Below are 6 crystals of space group P2_1/m with their densities of states near the Fermi level. The values come from RPBE calculations in SIESTA. Before these calculations, the structures were relaxed with PBEsol. The mean atomic mass needs no calculation beyond the formula itself.

```
crystal   mean atomic mass (u)  DOS within 0.2 eV of the Fermi level (states/eV per atom)
PtIrSiGe                122.00                                                       0.15
PtIrSi2                 110.87                                                       0.13
PdPtSiGe                100.55                                                       0.28
CoNiRu                   72.90                                                       1.40
Al2CuAu                  78.62                                                       0.23
CuAg2Sn                  99.50                                                       0.24
```

There is a general tendency for the mean atomic mass to decrease as the density of states near the Fermi level increases. The tendency does not hold for PdPtSiGe and Al2CuAu. Although PdPtSiGe has the higher density of states near the Fermi level of the two (0.28 states/eV per atom, 0.23 states/eV per atom), its mean atomic mass of 100.55 u is higher than the 78.62 u of Al2CuAu.

Of all the entries, CoNiRu has the highest density of states near the Fermi level, at 1.40 states/eV per atom. The lowest is that of PtIrSi2, at 0.13 states/eV per atom. Crystals that contain silicon (3 of them) have an average density of states near the Fermi level of 0.19 states/eV per atom, and the others one of 0.62 states/eV per atom.